## Calculated band gap and mean nearest-neighbour distance of sheets that contain bismuth

Listed are 8 sheets that contain bismuth with their band gap and mean nearest-neighbour distance, all computed at the LDA level in GPAW.

| crystal | band gap (eV) | mean nearest-neighbour distance (Å) |
|---|---|---|
| GeBi2S4 | 0.000 | 2.6675 |
| ScBiTeSeS | 0.491 | 2.7140 |
| SnBiSbS4 | 0.529 | 2.7319 |
| GeBiSbSe4 | 0.000 | 2.7570 |
| GeBi2Se4 | 0.000 | 2.7859 |
| SnBiSbSe4 | 0.401 | 2.8461 |
| ScGeBiTe4 | 0.863 | 2.9016 |
| GeBi2Te4 | 0.394 | 2.9751 |

No clear link between mean nearest-neighbour distance and band gap appears here.